Listed below are formation energy, minimum direct gap and effective electron mass of 13 crystals of space group Pm. Every value was calculated with r2SCAN using VASP.

```
crystal,formation energy (eV/atom),minimum direct gap (eV),electron mass (mₑ)
K4ZnHgCl8,-1.74,3.5,0.89
WGeO5,-1.89,1.7,0.70
MgCdPb2O4,-1.57,2.5,0.59
ZrHfSn2O8,-2.78,3.6,0.50
Al3BAs2P2,-0.43,1.0,0.36
LiAuH2S2,-0.39,1.1,0.29
Zn5HgS6,-0.84,1.8,0.18
Mg2BeCd2HgTe6,-0.61,1.5,0.15
AlGa4In3N8,-0.53,1.1,0.14
Zn5HgSe6,-0.73,1.1,0.10
Zn5HgTe6,-0.49,1.2,0.09
Al3Ga2InSb6,-0.24,0.8,0.07
In2AsP,-0.38,0.5,0.04
```

The formation energy and the effective electron mass tend to move in opposite directions: a crystal whose formation energy is higher usually has a smaller effective electron mass. Compare Al3BAs2P2 with Zn5HgSe6: Al3BAs2P2 has the higher formation energy, −0.43 eV/atom against −0.73 eV/atom, and still its effective electron mass (0.36 mₑ) is larger than that of Zn5HgSe6 (0.10 mₑ). For the 3 crystals that contain oxygen, the mean effective electron mass comes to 0.60 mₑ. The other crystals give a mean of 0.23 mₑ.